# Lattice parameter a and basal-plane Drude plasma energy of crystals with the rutile structure

The table lists the lattice parameter a and basal-plane Drude plasma energy of 8 crystals with the rutile structure. All values were calculated with PBE in VASP.

| crystal | a (Å) | basal-plane Drude plasma energy (eV) |
|---|---|---|
| V2N | 4.736 | 4.2 |
| Zr2N | 5.423 | 3.2 |
| Ti2N | 4.954 | 3.1 |
| RuO2 | 4.524 | 3.4 |
| IrO2 | 4.539 | 4.1 |
| IrS2 | 5.373 | 3.7 |
| IrSe2 | 5.691 | 4.3 |
| RhO2 | 4.528 | 3.7 |

No clear relation between the lattice parameter a and the basal-plane Drude plasma energy is apparent in these data. Of all entries, IrSe2 has the largest lattice parameter a (5.691 Å). RuO2 has the smallest (4.524 Å). In the series IrO2 4.539 Å, IrS2 5.373 Å, IrSe2 5.691 Å, the lattice parameter a increases at every step.